Calculations with HSEsol in VASP give the band gaps for the 9 crystals that contain niobium in the table below. Before these calculations, the structures were relaxed with a different method, PBEsol. The mean atomic mass column is read off the formula of each crystal and was not calculated.

| crystal | mean atomic mass (u) | band gap (eV) |
|---|---|---|
| Sr2NbRuO6 (I4/m) | 46.5 | 0.000 |
| TiNb2VSe8 (C2/m) | 76.4 | 0.000 |
| NbCu3Se4 (P-43m) | 74.9 | 2.165 |
| LiNbO2 (P6_3/mmc) | 33.0 | 2.394 |
| Li4TaNbVBiO12 (R3) | 37.7 | 2.897 |
| TaNbV2O10 (P4) | 38.3 | 2.999 |
| LiNbBi2O6 (Pm) | 61.4 | 3.490 |
| Li2NbVO6 (R3) | 25.4 | 3.916 |
| NaLiNb2O6 (R3) | 31.2 | 4.481 |

If we compare two crystals, the one with the higher mean atomic mass will in most cases have the smaller band gap. LiNbBi2O6 and LiNbO2 go against this. Although LiNbBi2O6 has the higher mean atomic mass of the two (61.4 u and 33.0 u), its band gap of 3.490 eV is larger than the 2.394 eV of LiNbO2. The 5 crystals that contain lithium have a mean band gap of 3.436 eV, the others one of 1.291 eV.